### Mean nearest-neighbour distance, shear modulus and elastic constant C11 across crystals that contain sulfur

We calculated the mean nearest-neighbour distance, shear modulus and elastic constant C11 of 16 crystals that contain sulfur with PET-OMat-S, using UPET 0.3.1, and collect the values below.

<table>
<tr><th>crystal</th><th>mean nearest-neighbour distance (Å)</th><th>shear modulus (GPa)</th><th>C11 (GPa)</th></tr>
<tr><td>Zn5Te4S (I4/mmm)</td><td>2.647</td><td>9</td><td>67</td></tr>
<tr><td>In2TeS (R-3m)</td><td>2.956</td><td>13</td><td>69</td></tr>
<tr><td>CdCuS2 (P3m1)</td><td>2.358</td><td>14</td><td>78</td></tr>
<tr><td>Mg2Cd2TeS3 (P3m1)</td><td>2.557</td><td>15</td><td>67</td></tr>
<tr><td>SiGeS4 (I-4)</td><td>2.165</td><td>16</td><td>45</td></tr>
<tr><td>Mg2Cd2HgS5 (P3m1)</td><td>2.519</td><td>18</td><td>78</td></tr>
<tr><td>Mg3Zn3TeSe3S2 (P31m)</td><td>2.464</td><td>20</td><td>78</td></tr>
<tr><td>Be2Cd3S5 (R3m)</td><td>2.290</td><td>22</td><td>81</td></tr>
<tr><td>Sn2PbSe2S (P-3m1)</td><td>2.996</td><td>23</td><td>78</td></tr>
<tr><td>Zn6Te3Se2S (P3m1)</td><td>2.506</td><td>24</td><td>85</td></tr>
<tr><td>Zn3CdHgS5 (R3m)</td><td>2.399</td><td>25</td><td>90</td></tr>
<tr><td>Ga2CdS4 (spinel)</td><td>2.501</td><td>26</td><td>82</td></tr>
<tr><td>Ga2FeS4 (P-42m)</td><td>2.316</td><td>26</td><td>73</td></tr>
<tr><td>PbSnS2 (R-3m)</td><td>2.946</td><td>27</td><td>88</td></tr>
<tr><td>BePbS2 (P4/mmm)</td><td>2.742</td><td>33</td><td>102</td></tr>
<tr><td>MgCo4S6 (R-3)</td><td>2.288</td><td>58</td><td>191</td></tr>
</table>

In most pairs of crystals, the one with the higher elastic constant C11 also has the higher shear modulus. Compare Be2Cd3S5 and Ga2FeS4: the elastic constant C11 is 81 GPa for Be2Cd3S5 and 73 GPa for Ga2FeS4, while the shear modulus is 22 GPa and 26 GPa. Against the tendency, the shear modulus of Be2Cd3S5 is lower. MgCo4S6 reaches the highest shear modulus in the table (58 GPa), while Zn5Te4S has the lowest (9 GPa). Crystals that contain tellurium (5 in the table) reach a mean shear modulus of 16 GPa, compared with 26 GPa for the rest.